Crystals of space group P3m1: mean nearest-neighbour distance, density and band gap

Here we collect 11 crystals of space group P3m1. For each one the table gives the mean nearest-neighbour distance, density and band gap, calculated with BEEF-vdW using VASP.

```
crystal      mean nearest-neighbour distance (Å)  density (g/cm³)  band gap (eV)
ZnCd5S6                                     2.53             4.44            1.1
NbMo2Te4Se2                                 2.71             6.66            0.0
Cd2Pb2Te3Se                                 2.95             5.55            1.1
ZnCd5Se6                                    2.65             5.17            0.5
GaInAs2                                     2.56             5.10            0.0
WMo2Te4Se2                                  2.68             7.42            0.5
Si5Ge6Pb                                    2.46             4.57            0.0
MgSnPbS3                                    2.83             5.19            0.4
Ga8Sb7P                                     2.61             5.11            0.0
SiC                                         1.89             3.19            1.9
GaInP2                                      2.44             4.29            0.5
```

- Crystals with a higher density tend to have a larger mean nearest-neighbour distance as well, though not in every case.
- The tendency does not hold for WMo2Te4Se2 and Cd2Pb2Te3Se. The density of WMo2Te4Se2 is 7.42 g/cm³ and that of Cd2Pb2Te3Se is 5.55 g/cm³, but the mean nearest-neighbour distance of WMo2Te4Se2 (2.68 Å) is smaller than that of Cd2Pb2Te3Se (2.95 Å).
- The 3 crystals that contain tellurium have a mean density of 6.54 g/cm³. For the others the mean is 4.63 g/cm³.